## Table of point defects in crystals that contain selenium with computed maximum atomic spin moment and maximum gap near the Fermi level

Here we have 8 point defects in crystals that contain selenium. Their maximum atomic spin moment and maximum gap near the Fermi level were computed with PBEsol, using VASP 6.6.1.

```
crystal     crystal structure                                     defect  max. spin moment of an atom (μB)  max. gap near the Fermi level (eV)
Zn2SeS                  P-4m2                                   12.5% Mn                             4.156                                 1.0
NbSe2Br2                    –          Hf-doped, sheet, cell of 30 atoms                             0.540                                 0.5
Mg2ZnSe2S              Cmc2_1                 Cu-doped, cell of 48 atoms                             0.312                                 2.1
MgCdSeS                  P3m1               Cd vacancy, cell of 35 atoms                             0.246                                 1.7
Al2CdSe4               spinel                                   3.12% As                             0.145                                 1.1
Sb4Te2SeS3                  –          Sn-doped, sheet, cell of 40 atoms                             0.139                                 0.3
PtSe2                       –                            14.3% In, sheet                             0.066                                 1.4
SrLi4Se2I2             P4/mmm  I vacancy (8-fold site), cell of 35 atoms                             0.006                                 1.6
```

The maximum gap near the Fermi level runs from 0.3 eV for Sn-doped Sb4Te2SeS3 up to 2.1 eV for Cu-doped Mg2ZnSe2S. The maximum atomic spin moment and the maximum gap near the Fermi level appear to vary independently across this table.